The band gap and density below were calculated for 10 crystals that contain sodium with PBEsol, using GPAW.

```
crystal      structure  band gap (eV)  density (g/cm³)
NaHfTiBiO6       F-43m          1.243             7.35
NaTa2O6          Fd-3m          0.000             5.58
NaLiTa2S6          R32          0.000             4.89
NaSnSb          P4/nmm          0.000             4.54
NaBiS2           P-6m2          1.418             4.21
Na2Cu3AgCl6       P31m          0.795             3.45
CsNaICl         P4/mmm          3.398             3.10
Na3As2PCl2        Fmm2          0.000             2.83
NaS          CsCl type          0.000             2.44
Na2Mg3P2S       P4/mmm          0.000             2.35
```

The density is highest for NaHfTiBiO6, at 7.35 g/cm³, and lowest for Na2Mg3P2S, at 2.35 g/cm³. Sorting by band gap leaves the density without a clear pattern. Mean density: 3.13 g/cm³ for the 3 crystals that contain chlorine, 4.48 g/cm³ for the rest.

These calculations do not show whether all of these crystals can be made. Some exist only on paper.